### Computed density of states near the Fermi level, maximum atomic spin moment and degree of spin polarisation near the Fermi level in a set of crystals of space group C2/m

This table holds calculated density of states near the Fermi level, maximum atomic spin moment and degree of spin polarisation near the Fermi level for 16 crystals of space group C2/m. The method was r2SCAN, and the unnamed program. The structures used were those relaxed previously with PBEsol, a separate method.

| crystal | DOS within 0.2 eV of the Fermi level (states/eV per atom) | max. spin moment of an atom (μB) | degree of spin polarisation (%) |
|---|---|---|---|
| Co4Pd3 | 0.77 | 2.075 | 66.3 |
| Ni5Pd | 1.21 | 0.849 | 77.0 |
| Ni7Pt | 1.08 | 0.853 | 73.0 |
| Ni7Pd | 1.21 | 0.841 | 77.4 |
| TiCr2S4 | 0.41 | 2.679 | 41.5 |
| FeCo2Ni2 | 0.89 | 2.863 | 70.3 |
| TaV2CrC4 | 0.32 | 1.902 | 36.2 |
| Hf3CrN4 | 0.38 | 1.767 | 3.4 |
| Mn3As2 | 0.55 | 3.277 | 10.6 |
| FePd | 0.59 | 3.145 | 59.5 |
| FeNi | 0.75 | 2.870 | 64.6 |
| Fe2Ni | 0.69 | 2.844 | 61.9 |
| CoNi2Rh | 0.94 | 2.007 | 65.2 |
| Co4Ru | 0.80 | 1.937 | 34.3 |
| Nb3CrN4 | 0.40 | 2.228 | 10.6 |
| Ti3Cr2N5 | 0.26 | 2.057 | 54.9 |

Of all entries, Ni7Pd has the highest degree of spin polarisation near the Fermi level (77.4 %) and Hf3CrN4 the lowest (3.4 %). In general, the degree of spin polarisation near the Fermi level is higher where the density of states near the Fermi level is higher.

Mn3As2 and Ti3Cr2N5 do not follow the tendency. The density of states near the Fermi level is 0.55 states/eV per atom for Mn3As2 and 0.26 states/eV per atom for Ti3Cr2N5, so higher for Mn3As2, while the degree of spin polarisation near the Fermi level of Mn3As2 (10.6 %) is lower than that of Ti3Cr2N5 (54.9 %). The tendency is broken by Co4Ru and FePd as well. The density of states near the Fermi level is higher for Co4Ru (0.80 states/eV per atom) than for FePd (0.59 states/eV per atom), while the degree of spin polarisation near the Fermi level of Co4Ru (34.3 %) is lower than the degree of spin polarisation near the Fermi level of FePd (59.5 %). The 7 crystals that contain nickel have a mean degree of spin polarisation near the Fermi level of 69.9 %. The others have a mean of 35.3 %.